**Crystals with the zinc-blende structure: minimum direct gaps**

Calculations with HSE03 in VASP give the minimum direct gaps of the 16 crystals with the zinc-blende structure listed here. Structural relaxation was done beforehand with PBEsol, a different method from that of the calculations themselves. Mean atomic masses are given for reference. They follow from the chemical formulas and are not results of the calculations.

```
crystal,minimum direct gap (eV),mean atomic mass (u)
BaS,4.16,85
GaP,2.69,50
SiC,5.51,20
CdTe,1.36,120
SnC,1.46,65
BN,10.34,12
TiGe,0.52,60
ZnS,3.24,49
GaN,2.82,42
AlSb,2.14,74
AlAs,2.66,51
HgS,0.25,116
MgO,4.96,20
CuI,2.48,95
TiC,0.92,30
CdSe,1.38,96
```

The minimum direct gap ranges from 0.25 eV for HgS to 10.34 eV for BN. There is a tendency for the mean atomic mass to be lower where the minimum direct gap is larger. One counterexample is BaS, whose minimum direct gap of 4.16 eV is larger than that of TiC (0.92 eV), although its mean atomic mass, 85 u, is higher than the 30 u of TiC.